This memo covers 10 crystals that contain boron. Their density and longitudinal speed of sound were calculated with CP2K 2026.2 using optB88-vdW, and the results are tabulated below.

```
crystal,density (g/cm³),longitudinal speed of sound (km/s)
BP (wurtzite),2.9,11.3
BP (zinc blende),2.9,11.3
SrB6 (Pm-3m),3.5,9.3
BaB6 (Pm-3m),4.3,8.6
LaB6 (Pm-3m),4.7,8.6
TiB (rock salt),4.2,8.2
GaBP2 (P-4m2),3.7,7.7
Al3BAs2P2 (P3m1),3.2,6.9
HfB (rock salt),11.1,5.1
InBSb2 (R3m),5.6,3.7
```

On the whole, crystals with a higher longitudinal speed of sound have a lower density. This does not hold for every pair. BaB6 has the higher longitudinal speed of sound (8.6 km/s against 6.9 km/s for Al3BAs2P2), yet its density is higher: 4.3 g/cm³ against 3.2 g/cm³.